For 8 crystals that contain germanium, the volume per atom, shear modulus and minimum optical phonon frequency below were computed with PET-OMAD-S using UPET. The mean atomic mass follows directly from the formula.

```
crystal	structure	volume per atom (Å³)	mean atomic mass (u)	shear modulus (GPa)	min. optical phonon at Γ (cm⁻¹)
ZrWSi2Ge2	Amm2	15.4	79.42	94.2	75.9
VWGe2	Pmm2	14.8	95.01	72.8	106.1
Si3Ge5Sn2	R3m	24.0	68.48	31.0	33.0
ScVSiGe	Pmc2_1	15.5	49.15	74.1	114.3
Si2Ge2C	Cm	16.5	42.69	66.2	78.0
MgGeTeSe	P4/mmm	23.3	75.88	34.5	-105.7
Si4Ge2SnC3	P3m1	15.2	41.23	62.5	59.4
Si7GeSn4	Pm	24.5	62.01	32.1	45.8
```

The shear modulus is highest for ZrWSi2Ge2, at 94.2 GPa, and lowest for Si3Ge5Sn2, at 31.0 GPa. Broadly, minimum optical phonon frequency and shear modulus rise together, so a higher minimum optical phonon frequency usually means a higher shear modulus. The trend fails for VWGe2 against ZrWSi2Ge2. With the higher minimum optical phonon frequency (106.1 cm⁻¹ against 75.9 cm⁻¹), VWGe2 has the lower shear modulus (72.8 GPa against 94.2 GPa). Averaged over the 3 crystals that contain tin, the shear modulus is 41.9 GPa, against 68.4 GPa for the remainder. In the phonon table, negative values mark imaginary frequencies, and any such value means the structure is unstable in this form.